For 16 films that contain titanium I calculated the mean nearest-neighbour distance and surface energy with PET-MAD-S 1.6, using UPET. The results are in the table.

```json
[
  {"crystal": "ZrTiN2(11-20)", "crystal structure": "P-6m2", "film": "4.6 Å", "mean nearest-neighbour distance (Å)": 2.0129, "surface energy (J/m²)": 2.7},
  {"crystal": "TiMoN(110)", "crystal structure": "I4_1md", "film": "4.4 Å", "mean nearest-neighbour distance (Å)": 1.9585, "surface energy (J/m²)": 3.1},
  {"crystal": "TiTa2C3(10-10)", "crystal structure": "P-3m1", "film": "8.2 Å", "mean nearest-neighbour distance (Å)": 2.0553, "surface energy (J/m²)": 4.0},
  {"crystal": "Ti4Al3(0001)", "crystal structure": "P6_3/m", "film": "4.5 Å", "mean nearest-neighbour distance (Å)": 2.7360, "surface energy (J/m²)": 1.8},
  {"crystal": "Ti2Si3Ge(100)", "crystal structure": "C2", "film": "6.4 Å", "mean nearest-neighbour distance (Å)": 2.5355, "surface energy (J/m²)": 1.8},
  {"crystal": "TiNbRu2(110)", "crystal structure": "Heusler", "film": "8.7 Å", "mean nearest-neighbour distance (Å)": 2.6181, "surface energy (J/m²)": 2.4},
  {"crystal": "Ti4InSbC2(11-20)", "crystal structure": "P-6m2", "film": "8.0 Å", "mean nearest-neighbour distance (Å)": 2.2678, "surface energy (J/m²)": 2.1},
  {"crystal": "ZrTi2N3(001)", "crystal structure": "Immm", "film": "13.9 Å", "mean nearest-neighbour distance (Å)": 2.1077, "surface energy (J/m²)": 3.1},
  {"crystal": "Ti2Ga(10-10)", "crystal structure": "P6_3/mmc", "film": "11.6 Å", "mean nearest-neighbour distance (Å)": 2.6249, "surface energy (J/m²)": 2.3},
  {"crystal": "Hf3Ti2N5(100)", "crystal structure": "C2/m", "film": "18.2 Å", "mean nearest-neighbour distance (Å)": 2.1345, "surface energy (J/m²)": 2.8},
  {"crystal": "HfTiN(010)", "crystal structure": "Cmmm", "film": "3.7 Å", "mean nearest-neighbour distance (Å)": 2.1101, "surface energy (J/m²)": 2.7},
  {"crystal": "Ti2MoSi6(001)", "crystal structure": "C222", "film": "6.5 Å", "mean nearest-neighbour distance (Å)": 2.5475, "surface energy (J/m²)": 2.0},
  {"crystal": "TiTaSi4(010)", "crystal structure": "P2_1/m", "film": "3.6 Å", "mean nearest-neighbour distance (Å)": 2.4389, "surface energy (J/m²)": 1.7},
  {"crystal": "Ti2SiGe(100)", "crystal structure": "C2/m", "film": "8.7 Å", "mean nearest-neighbour distance (Å)": 2.6212, "surface energy (J/m²)": 1.0},
  {"crystal": "HfTiN2(010)", "crystal structure": "C2/m", "film": "6.1 Å", "mean nearest-neighbour distance (Å)": 2.0629, "surface energy (J/m²)": 3.0},
  {"crystal": "TiN(110)", "crystal structure": "rock salt", "film": "10.4 Å", "mean nearest-neighbour distance (Å)": 2.0516, "surface energy (J/m²)": 3.1}
]
```

In terms of surface energy, TiTa2C3(10-10) was at the top with 4.0 J/m² and Ti2SiGe(100) at the bottom with 1.0 J/m². There was a general tendency for a larger mean nearest-neighbour distance to go with a lower surface energy.

This did not hold for Ti2Ga(10-10) compared with TiTaSi4(010). With a larger mean nearest-neighbour distance of 2.6249 Å against 2.4389 Å, Ti2Ga(10-10) still had a higher surface energy, 2.3 J/m² against 1.7 J/m². Taking only the 4 crystals that contain silicon, I got a mean surface energy of 1.6 J/m². The others gave a mean of 2.8 J/m². With almost equal mean nearest-neighbour distance, 2.6249 Å for Ti2Ga(10-10) and 2.6212 Å for Ti2SiGe(100), the two still differed clearly in surface energy, 2.3 J/m² against 1.0 J/m².